### Calculated effective hole mass, band gap and effective electron mass of crystals that contain nitrogen

For 6 crystals that contain nitrogen, the effective hole mass, band gap and effective electron mass were obtained from mBJ calculations carried out with VASP, and the results are collected in the following table. Before the calculations, the structures were relaxed with LDA. Unlike the other columns, the mean atomic mass is determined by the formula alone and was not calculated.

| crystal | structure | hole mass (mₑ) | band gap (eV) | electron mass (mₑ) | mean atomic mass (u) |
|---|---|---|---|---|---|
| In3BN4 | Cm | 0.354 | 0.89 | 0.17 | 51.41 |
| HfGe3Sn4N8 | Pm | 0.552 | 1.25 | 0.47 | 61.45 |
| Sc3In2N5 | Immm | 0.603 | 1.90 | 0.44 | 43.45 |
| Y2Sc4InN7 | Cm | 0.716 | 1.43 | 0.41 | 40.75 |
| ScAlInN3 | P3m1 | 0.790 | 2.65 | 0.69 | 38.13 |
| Hf5SiN8 | I-4 | 6.364 | 2.61 | 1.08 | 73.76 |

The band gap is largest for ScAlInN3, with 2.65 eV, and smallest for In3BN4, with 0.89 eV. As a rule, those crystals whose band gap is larger also have an effective hole mass that is larger. Not every pair follows the trend. Sc3In2N5, whose band gap is larger than that of Y2Sc4InN7 (1.90 eV versus 1.43 eV), has an effective hole mass of 0.603 mₑ, which is smaller than the 0.716 mₑ found for Y2Sc4InN7. ScAlInN3 and Hf5SiN8 have nearly the same band gap, 2.65 eV and 2.61 eV, yet their effective hole masses differ clearly, at 0.790 mₑ and 6.364 mₑ. Calculations of this kind do not show whether all of these crystals can be made, and some of them exist only on paper.